Table of maximum shift of a host atom and outward shift of the neighbours for 8 cobalt vacancies. The calculations were done in UPET with PET-OMat-S.

| crystal | crystal structure | defect | max. shift of a host atom (Å) | mean outward shift of neighbours (Å) |
|---|---|---|---|---|
| NbCo2 | cubic Laves | Co vacancy, cell of 23 atoms | 0.05 | 0.0 |
| Al2CoO4 | spinel | Co vacancy, cell of 55 atoms | 0.09 | 0.1 |
| Co3IrSi4 | R3 | Co vacancy, cell of 31 atoms | 0.11 | 0.0 |
| LaCo2B2 | I4/mmm | Co vacancy, cell of 24 atoms | 0.14 | -0.1 |
| MnFe2Co6Si3 | I4/mmm | Co vacancy (next to 4 Fe and 4 Si), cell of 23 atoms | 0.15 | -0.1 |
| CoNiSi4 | R-3m | Co vacancy, cell of 23 atoms | 0.18 | -0.1 |
| Co2Ni3Si10 | R-3m | Co vacancy, cell of 44 atoms | 0.20 | -0.1 |
| CaZrCo4Si4 | C2/m | Co vacancy (site 1 of 2), cell of 29 atoms | 0.24 | -0.2 |

- The maximum shift of a host atom of the Co vacancy in CaZrCo4Si4 is largest in the table at 0.24 Å, while that of the Co vacancy in NbCo2 is smallest at 0.05 Å.
- Roughly speaking, maximum shift of a host atom runs against outward shift of the neighbours: a larger outward shift of the neighbours mostly goes with a smaller maximum shift of a host atom.
- Compare the Co vacancy in Al2CoO4 with the Co vacancy in NbCo2: outward shift of the neighbours is 0.1 Å and 0.0 Å, maximum shift of a host atom is 0.09 Å and 0.05 Å. So the Co vacancy in Al2CoO4 has the larger outward shift of the neighbours but the larger maximum shift of a host atom.
- If we group the 5 crystals that contain silicon on their own, their maximum shift of a host atom averages 0.18 Å. The others average 0.09 Å.